Table of calculated band gap on the k-point mesh, maximum atomic spin moment and formation energy for crystals of four elements

Calculations with PBE+U, carried out in VASP 6.6.1, provided the band gap on the k-point mesh, maximum atomic spin moment and formation energy of the 7 crystals of four elements given in the table. A gap below 0.1 eV counts as zero. The mean atomic mass is not a calculated quantity. It follows directly from the chemical formula.

| crystal | gap on the k-point mesh (eV) | max. spin moment of an atom (μB) | formation energy (eV/atom) | mean atomic mass (u) |
|---|---|---|---|---|
| Cr3Co2NiO8 (R-3m) | 0.00 | 2.9 | −1.89 | 32.90 |
| NaCr4AgO8 (Pmmn) | 0.28 | 2.9 | −1.94 | 33.35 |
| KVTl6O6 (R-3m) | 0.52 | 0.0 | −1.08 | 100.88 |
| Na3Cr4Co5O16 (P1) | 0.69 | 3.0 | −1.75 | 29.56 |
| Nb2CdFeO7 (Ima2) | 1.86 | 3.8 | −2.43 | 42.37 |
| Li2V3SbO8 (R-3m) | 1.91 | 1.9 | −2.42 | 29.75 |
| CsKNi2F6 (P4/mmm) | 5.30 | 1.8 | −2.62 | 40.34 |

The band gaps on the k-point mesh and formation energies in the table are broadly anticorrelated: crystals with a larger band gap on the k-point mesh mostly show a lower formation energy. One deviation from the trend is found when KVTl6O6 is compared with Cr3Co2NiO8: with a larger band gap on the k-point mesh (0.52 eV against 0.00 eV), KVTl6O6 nevertheless has a formation energy that is higher (−1.08 eV/atom against −1.89 eV/atom). An additional case in which the trend is not obeyed is given by Na3Cr4Co5O16 and NaCr4AgO8. Of the two, the larger band gap on the k-point mesh is found for Na3Cr4Co5O16, at 0.69 eV versus 0.28 eV, while the formation energy of Na3Cr4Co5O16 is higher, at −1.75 eV/atom versus −1.94 eV/atom. The formation energy is highest for KVTl6O6 (−1.08 eV/atom) and lowest for CsKNi2F6 (−2.62 eV/atom).